For 13 films with (110) faces, surface energy, density of states near the Fermi level and mean nearest-neighbour distance as calculated with WC using SIESTA.

| crystal | crystal structure | film | surface energy (J/m²) | DOS within 0.2 eV of the Fermi level (states/eV per atom) | mean nearest-neighbour distance (Å) |
|---|---|---|---|---|---|
| FeCo(110) | Cmme | 9.1 Å | 3.162 | 0.97 | 2.351 |
| TiMoN(110) | I4_1md | 5.9 Å | 3.066 | 0.97 | 1.976 |
| FeNi(110) | P4/mmm | 3.5 Å | 3.038 | 0.98 | 2.393 |
| NiCu(110) | P4/mmm | 3.5 Å | 2.518 | 1.77 | 2.389 |
| ZnNi(110) | P4/mmm | 7.7 Å | 2.318 | 0.65 | 2.446 |
| Ti(110) | fcc | 5.7 Å | 2.251 | 1.82 | 2.690 |
| FeN(110) | zinc blende | 10.5 Å | 1.813 | 0.63 | 1.784 |
| Al3Rh(110) | P4/mmm | 6.0 Å | 1.730 | 0.64 | 2.614 |
| LuS(110) | rock salt | 9.4 Å | 1.349 | 0.67 | 2.616 |
| LiPd2Sb(110) | Heusler | 6.8 Å | 1.002 | 0.35 | 2.633 |
| BaCa(110) | CsCl type | 13.1 Å | 0.596 | 1.31 | 3.816 |
| GaBi(110) | zinc blende | 6.8 Å | 0.443 | 0.15 | 2.760 |
| InBi(110) | zinc blende | 7.3 Å | 0.367 | 0.12 | 2.930 |

FeCo(110) has the highest surface energy (3.162 J/m²), and InBi(110) has the lowest surface energy (0.367 J/m²). On the whole, the higher the surface energy, the smaller the mean nearest-neighbour distance. An exception is FeNi(110): its surface energy is higher than that of FeN(110) (3.038 J/m² against 1.813 J/m²), yet its mean nearest-neighbour distance is larger (2.393 Å against 1.784 Å). Crystals that contain iron (3 of them) average 2.671 J/m² in surface energy, against 1.564 J/m² for the others.